For 11 crystals of three elements, the effective hole mass and minimum direct gap listed here were calculated with rMGGAC, using VASP 6.6.1. Structural relaxation preceded these calculations and was done with r2SCAN.

| crystal | structure | hole mass (mₑ) | minimum direct gap (eV) |
|---|---|---|---|
| Be4Te3O | P-43m | 0.4 | 0.383 |
| CsZnSb | P-6m2 | 0.2 | 1.589 |
| SrSbH | R3m | 0.3 | 2.034 |
| SrAsH | R3m | 0.3 | 2.283 |
| SrPH | R3m | 0.4 | 2.320 |
| Be4Se3O | P-43m | 0.5 | 2.587 |
| YAgSe2 | P3m1 | 0.8 | 2.797 |
| YAgS2 | P3m1 | 1.1 | 3.131 |
| SrMgTe2 | R-3m | 0.4 | 3.450 |
| Mg3ZnSe4 | P-43m | 0.6 | 3.547 |
| SrWO4 | I4_1/a | 2.6 | 5.050 |

As a rule, the minimum direct gap tends to be larger where the effective hole mass is larger. Against this tendency, Be4Te3O has a larger effective hole mass than SrAsH (0.4 mₑ against 0.3 mₑ) but a smaller minimum direct gap (0.383 eV against 2.283 eV). At the top of the range in effective hole mass stands SrWO4 with 2.6 mₑ, while CsZnSb, with 0.2 mₑ, sits at the bottom. For the 3 crystals that contain oxygen, the effective hole mass averages 1.2 mₑ, whereas the other crystals average 0.5 mₑ.